### Calculated defect formation energy and maximum shift of a host atom of antimony vacancies in crystals that contain sulfur

We report the defect formation energy and maximum shift of a host atom of 8 antimony vacancies in crystals that contain sulfur. The values were obtained from PET-OMat-S+D3(BJ) calculations in UPET.

| crystal | crystal structure | defect | defect formation energy (eV) | max. shift of a host atom (Å) |
|---|---|---|---|---|
| SbS | P-3m1 | Sb vacancy (site 1 of 3), cell of 35 atoms | 0.9 | 0.37 |
| Sb2S3 | R-3m | Sb vacancy, −0.5% biaxial strain in the (0001) plane, cell of 34 atoms | 1.3 | 0.12 |
| Sb2Te2S | P3m1 | Sb vacancy (site 5 of 6), cell of 44 atoms | 1.4 | 0.33 |
| BiSb3Te4S2 | R3m | Sb vacancy (site 2 of 3), cell of 29 atoms | 1.9 | 0.19 |
| BiSbS3 | P2_1/m | Sb vacancy, cell of 29 atoms | 2.6 | 0.26 |
| Sb4Te3Se2S | – | Sb vacancy (next to 2 S, 3 Se and 1 Te), sheet, cell of 19 atoms | 1.8 | 0.39 |
| SbSI | Pnma | Sb vacancy, cell of 23 atoms | 2.3 | 0.87 |
| Sb6Te8S | C2/m | Sb vacancy (next to 2 S and 4 Te), cell of 29 atoms | 1.2 | 0.34 |

The data give no clear sign that the maximum shift of a host atom depends on the defect formation energy. The highest defect formation energy in the table belongs to the Sb vacancy in BiSbS3, at 2.6 eV, and the lowest defect formation energy to the Sb vacancy in SbS, at 0.9 eV.